Using the unnamed code with r2SCAN, the elastic constant C11 and Poisson's ratio of 7 crystals of two elements were calculated, and they are listed in the following table.

```
crystal              C11 (GPa)  Poisson's ratio
TaNi3 (I4/mmm)          330.29           0.3145
PaN (rock salt)         436.74           0.3146
CoPt3 (Cu3Au type)      341.09           0.3229
LaRh2 (cubic Laves)     187.98           0.3506
YRh (CsCl type)         163.50           0.3583
V7Cu (I4/mmm)           260.44           0.3866
LaN (wurtzite)          130.65           0.3908
```

The Poisson's ratio and the elastic constant C11 tend to move in opposite directions: a higher Poisson's ratio usually goes with a lower elastic constant C11. An exception is PaN, whose Poisson's ratio of 0.3146 is higher than that of TaNi3 (0.3145), while its elastic constant C11, 436.74 GPa, is higher than that of TaNi3, 330.29 GPa. The Poisson's ratio ranges from 0.3145 for TaNi3 to 0.3908 for LaN.